Table: mean nearest-neighbour distance and density of states near the Fermi level for crystals that contain molybdenum

This page gives calculated mean nearest-neighbour distance and density of states near the Fermi level for 10 crystals that contain molybdenum. The calculations were done in VASP at the PBE level.

| crystal | mean nearest-neighbour distance (Å) | DOS within 0.2 eV of the Fermi level (states/eV per atom) |
|---|---|---|
| K2ZrMoO6 (P4/mmm) | 2.154 | 0.1 |
| WMoN2 (Imm2) | 2.174 | 0.5 |
| TaMoB2 (R-3m) | 2.251 | 0.3 |
| MoP (I4_1md) | 2.460 | 0.6 |
| MoP (WC type) | 2.460 | 0.4 |
| Ni2Mo (I4/mmm) | 2.526 | 0.8 |
| Nb2Co3Mo3 (Amm2) | 2.582 | 1.3 |
| Ru3Mo (Cu3Au type) | 2.717 | 0.9 |
| ZrTaMo (Cmmm) | 2.720 | 1.1 |
| Nb2WMo (Pmm2) | 2.775 | 0.6 |

There is a rough trend that the density of states near the Fermi level is higher where the mean nearest-neighbour distance is larger. Nb2WMo and Nb2Co3Mo3 go the other way. Although the mean nearest-neighbour distance of Nb2WMo (2.775 Å) is larger than that of Nb2Co3Mo3 (2.582 Å), the density of states near the Fermi level of Nb2WMo (0.6 states/eV per atom) is lower than that of Nb2Co3Mo3 (1.3 states/eV per atom). In terms of density of states near the Fermi level, K2ZrMoO6 sits at the low end with 0.1 states/eV per atom and Nb2Co3Mo3 at the high end with 1.3 states/eV per atom.